Results for films that contain silicon: work function and density of states near the Fermi level

The following table gives 8 films that contain silicon together with their work function and density of states near the Fermi level, as obtained from vdW-DF calculations run in SIESTA. The structures themselves come from an earlier relaxation with PBE, not from the method used for the properties.

| crystal | crystal structure | film | work function (eV) | DOS within 0.2 eV of the Fermi level (states/eV per atom) |
|---|---|---|---|---|
| ZrHfSi2(100) | P2_1/m | 15.9 Å | 3.41 | 0.4 |
| Ta2VSi6(001) | C222 | 19.6 Å | 3.95 | 0.6 |
| TiPdSi2(100) | Pmn2_1 | 3.9 Å | 4.35 | 0.8 |
| MoSiC2(11-20) | P3m1 | 7.8 Å | 4.59 | 0.5 |
| PdPtSi2(010) | Pmc2_1 | 18.3 Å | 4.64 | 0.4 |
| Co2NiSiGe(11-20) | P-6m2 | 5.7 Å | 4.72 | 1.2 |
| CoIrSi4(101) | P4/mmm | 12.8 Å | 5.01 | 0.4 |
| CoSi2(111) | fluorite | 15.5 Å | 5.05 | 0.5 |

The density of states near the Fermi level and the work function seem to vary independently in this set of crystals, with no clear pattern linking them.